This table covers density and mean nearest-neighbour distance for 17 crystals that contain rubidium. The numbers come from calculations. They were run in UPET 0.3.1 with PET-OMAD-S. The mean atomic mass is known from the formula alone. The calculations do not produce it.

```
crystal,structure,density (g/cm³),mean atomic mass (u),mean nearest-neighbour distance (Å)
RbC8,Fddd,2.5,20.17,1.621
RbNaH2,P4/mmm,2.2,27.62,2.752
RbO2,I4/mmm,3.4,39.16,1.802
Rb2MoO4,spinel,4.1,47.27,2.083
CsRbW4O12,F-43m,6.9,63.65,2.076
Rb2S,Pnma,3.3,67.67,3.254
RbAgO,I4/mmm,4.8,69.78,2.293
Rb4Br3F,Pm-3m,3.4,75.07,3.331
Rb2IF,P4/mmm,3.3,79.21,3.397
CsRbBrCl,P4mm,4.1,83.43,3.481
RbAg3Br4,Pm-3m,5.7,91.09,2.989
CsRbAgBiBr6,P4mm,4.7,101.47,2.958
Rb5AgTe3,P-62m,3.6,102.00,3.212
CsRb,CsCl type,1.9,109.19,5.002
RbAg2SbTe4,I-42m,5.6,116.67,2.870
RbPbI2Br,P4/mmm,4.6,125.27,3.273
RbAu,CsCl type,7.2,141.22,3.492
```

The top value of the mean nearest-neighbour distance belongs to CsRb: 5.002 Å. The bottom value belongs to RbC8: 1.621 Å. The mean nearest-neighbour distance tends to follow the mean atomic mass. Crystals whose mean atomic mass is higher mostly have a mean nearest-neighbour distance that is larger. An exception is RbAg2SbTe4 compared with Rb4Br3F. Its mean atomic mass is higher: 116.67 u versus 75.07 u. Its mean nearest-neighbour distance is smaller: 2.870 Å versus 3.331 Å.